Summary of effective hole mass and band gap in crystals that contain calcium

Using VASP with r2SCAN, we computed effective hole mass and band gap for 9 crystals that contain calcium. The values follow. All crystal structures had been relaxed with PBEsol before these calculations.

```
crystal     structure  hole mass (mₑ)  band gap (eV)
CaZn2As2        P-3m1            0.18          0.913
CaMg2BiP         P3m1            0.25          0.956
Ca4SbPO          Cmcm            0.33          1.383
Ca4SbPO          I4mm            0.37          1.487
Ca2YInSe5      Cmc2_1            0.78          1.817
SrCaTiSnO6       Pmmm            1.13          3.333
CaZrTiPbO6         Pm            2.35          3.306
CaCO3            R-3c            2.63          5.720
SrCaSb4O12      P-31m            3.42          3.508
```

Of all entries, CaCO3 has the largest band gap, at 5.720 eV, and CaZn2As2 the smallest, at 0.913 eV. Broadly, a crystal with a larger effective hole mass also has a larger band gap. One case against the tendency is CaZrTiPbO6 versus SrCaTiSnO6: effective hole mass 2.35 mₑ against 1.13 mₑ, but band gap 3.306 eV against 3.333 eV, so the band gap of CaZrTiPbO6 is smaller. The 6 crystals that contain oxygen have a mean band gap of 3.123 eV, the others one of 1.229 eV.